We look at the mean nearest-neighbour distance, density and band gap of 7 crystals of space group P3 that contain germanium. The numbers are calculated, not measured. The method is PBE, and the program is GPAW.

| crystal | mean nearest-neighbour distance (Å) | density (g/cm³) | band gap (eV) |
|---|---|---|---|
| Ge7Pb5 | 2.65 | 6.8 | 0.0 |
| Ge7Sn5 | 2.60 | 5.3 | 0.0 |
| Pd6SiGe2 | 2.50 | 9.9 | 0.0 |
| Si5Ge7 | 2.41 | 4.0 | 0.2 |
| Si3Ge | 2.38 | 3.1 | 0.4 |
| RbKAl2Ge2O8 | 1.95 | 3.3 | 3.6 |
| ZrSi2GeO8 | 1.67 | 2.5 | 4.3 |

Look at the band gap and the mean nearest-neighbour distance side by side. Where the band gap is larger, the mean nearest-neighbour distance is mostly smaller. The largest mean nearest-neighbour distance in the table is that of Ge7Pb5. The smallest is that of ZrSi2GeO8.